# Density and mean nearest-neighbour distance for a set of crystals that contain selenium

The table below lists the density and mean nearest-neighbour distance of 12 crystals that contain selenium, calculated with PBEsol in Quantum ESPRESSO 7.5. Unlike the other columns, the mean atomic mass is simply worked out from the formula. These results say nothing about whether every crystal listed can actually be made. Some of them exist only on paper.

| crystal | density (g/cm³) | mean atomic mass (u) | mean nearest-neighbour distance (Å) |
|---|---|---|---|
| KTiSeO (Pmm2) | 3.27 | 45 | 2.235 |
| TaAlSe4 (I4_1md) | 6.36 | 87 | 2.500 |
| ZnAg2GeTe2Se2 (P1) | 5.94 | 96 | 2.514 |
| Al2Se3 (R-3c) | 4.75 | 58 | 2.516 |
| ZnSnTeSe (Pm) | 5.79 | 98 | 2.557 |
| InAuSe2 (P3m1) | 7.10 | 117 | 2.575 |
| HfNbSe4 (P-4m2) | 7.43 | 98 | 2.628 |
| Mg2Hg4Te3Se3 (P3m1) | 6.55 | 123 | 2.676 |
| Cd2SeS (P4/mmm) | 6.61 | 84 | 2.763 |
| La2SeS (P4/mmm) | 6.23 | 97 | 2.959 |
| SnPb4TeSe4 (R3m) | 8.01 | 139 | 3.036 |
| RbNaSe (half-Heusler) | 2.98 | 62 | 3.238 |

At the top of the range in density sits SnPb4TeSe4 with 8.01 g/cm³, and at the bottom RbNaSe with 2.98 g/cm³. In most cases, the crystal with the higher mean atomic mass also has the higher density. Compare ZnSnTeSe and Cd2SeS: ZnSnTeSe has a higher mean atomic mass, 98 u against 84 u, and still its density of 5.79 g/cm³ is lower than the 6.61 g/cm³ of Cd2SeS. Density is the mean atomic mass divided by the volume per atom. The atoms of ZnSnTeSe are heavier than those of Cd2SeS, yet ZnSnTeSe is less dense, because its volume per atom of 27.998 Å³ is larger than the 21.097 Å³ of Cd2SeS.